The table that follows gathers 10 crystals of four elements together with their Young's modulus, mean nearest-neighbour distance and Debye temperature. The values are not measured but calculated, with PET-OMat-S as implemented in UPET 0.3.1.

| crystal | Young's modulus (GPa) | mean nearest-neighbour distance (Å) | elastic Debye temperature (K) |
|---|---|---|---|
| Zn3GaNi3As (Amm2) | 81.99 | 2.5472 | 272.0 |
| MnNi2Pd2Pt3 (Cmmm) | 176.59 | 2.7008 | 299.2 |
| InNiPdSb (Pmn2_1) | 80.19 | 2.6212 | 230.0 |
| MnCo2Ni4Pt (Pmm2) | 218.42 | 2.5149 | 412.1 |
| ZrWSi2Ge2 (Amm2) | 229.82 | 2.7423 | 441.6 |
| HfCoPdSi2 (Cmme) | 186.77 | 2.4105 | 380.6 |
| Mg3Zn2Hg3Se8 (Cmm2) | 47.37 | 2.5587 | 200.4 |
| Mn3Fe6SiGe2 (Immm) | 285.10 | 2.4245 | 538.4 |
| Al3GaInSb5 (Pm) | 62.72 | 2.7094 | 243.3 |
| NiCuIrMo (Pmmm) | 197.67 | 2.6226 | 336.4 |

Of the crystals in the table, Mn3Fe6SiGe2 has the highest Young's modulus, 285.10 GPa, and Mg3Zn2Hg3Se8 the lowest, 47.37 GPa. There is a tendency, though not a strict one, for the Debye temperature to increase with the Young's modulus. Consider InNiPdSb and Al3GaInSb5. The Young's modulus is 80.19 GPa for InNiPdSb and 62.72 GPa for Al3GaInSb5, so InNiPdSb has the higher Young's modulus. Its Debye temperature, however, is lower: 230.0 K, as against 243.3 K.